Here we compare 11 crystals that contain nitrogen by their refractive index and lattice thermal conductivity at 300 K. All values come from calculations with PBEsol in Quantum ESPRESSO 7.5.

| crystal | long-wavelength refractive index | lattice thermal conductivity at 300 K (W/(m K)) |
|---|---|---|
| Sc2InN3 (P-3m1) | 3.1 | 11.9 |
| Sc2InN3 (Immm) | 3.1 | 13.2 |
| InBN2 (I-42d) | 2.7 | 26.9 |
| ZnSiN2 (R-3m) | 2.6 | 12.4 |
| GaInB2N4 (I-4) | 2.5 | 36.0 |
| ScAlN2 (R3m) | 2.5 | 73.9 |
| GaAl3N4 (P-43m) | 2.2 | 117.4 |
| BN (wurtzite) | 2.1 | 698.5 |
| Si3N4 (P6_3/m) | 2.1 | 154.1 |
| Li4NCl (R-3m) | 2.0 | 3.2 |
| Li6NCl3 (P-3m1) | 1.9 | 2.2 |

Across the table, the lattice thermal conductivity at 300 K and the refractive index vary without any evident connection.